# Crystals of space group Pmmn: calculated volume per atom and minimum direct gap

The table below lists the volume per atom and minimum direct gap of 9 crystals of space group Pmmn, all calculated with r2SCAN in VASP 6.6.1.

| crystal | volume per atom (Å³) | minimum direct gap (eV) |
|---|---|---|
| Cs3AgGe4 | 37.027 | 1.483 |
| K3AuGe4 | 30.319 | 1.074 |
| MgPbS2 | 22.272 | 1.868 |
| Mg2SeS | 18.940 | 2.664 |
| MgSnO2 | 14.538 | 2.152 |
| ZnSnO2 | 14.223 | 1.599 |
| ZrHfO4 | 11.115 | 4.784 |
| ZrTiO4 | 10.583 | 2.680 |
| Li5AlO4 | 9.144 | 5.882 |

Across the table, the volume per atom was generally smaller for crystals whose minimum direct gap was larger. Mg2SeS did not follow this tendency. Its minimum direct gap was larger than that of ZnSnO2 (2.664 eV against 1.599 eV), yet its volume per atom was larger, at 18.940 Å³ against 14.223 Å³. Of the crystals in the table, Li5AlO4 had the largest minimum direct gap, at 5.882 eV, and K3AuGe4 the smallest minimum direct gap, at 1.074 eV.